Films with (001) faces: surface energy and work function

This table covers 11 films with (001) faces. The columns give surface energy and work function, calculated with PBEsol in VASP.

| crystal | crystal structure | film | surface energy (J/m²) | work function (eV) |
|---|---|---|---|---|
| Al4Ni3(001) | C2/m | 6.2 Å | 2.328 | 4.715 |
| WSi2(001) | I4/mmm | 15.7 Å | 2.822 | 4.572 |
| Ir(001) | fcc | 13.4 Å | 3.379 | 5.688 |
| Si(001) | I4_1/amd | 6.6 Å | 1.125 | 4.330 |
| CoRh(001) | C2/m | 11.8 Å | 2.625 | 4.935 |
| LaNiBN(001) | P4/nmm | 7.4 Å | 0.995 | 2.131 |
| CoAs2(001) | P2_1/c | 5.3 Å | 1.094 | 4.625 |
| In(001) | Cmce | 5.1 Å | 0.504 | 4.101 |
| Mg6SiGe2(001) | Immm | 6.7 Å | 0.925 | 4.195 |
| InBi(001) | P4/nmm | 14.6 Å | 0.296 | 4.350 |
| Ge3Sn4(001) | C2/m | 18.4 Å | 0.414 | 4.235 |

The surface energy is highest for Ir(001) (3.379 J/m²) and lowest for InBi(001) (0.296 J/m²). Where the work function is larger, the surface energy is mostly higher too.

Compare InBi(001) and LaNiBN(001). For InBi(001), the work function is 4.350 eV, for LaNiBN(001) it is 2.131 eV. So the work function of InBi(001) is larger. But the surface energy of InBi(001), 0.296 J/m², is lower than that of LaNiBN(001), 0.995 J/m². Al4Ni3(001) and CoAs2(001) have nearly the same work function, 4.715 eV and 4.625 eV. Their surface energy differs clearly: 2.328 J/m² against 1.094 J/m².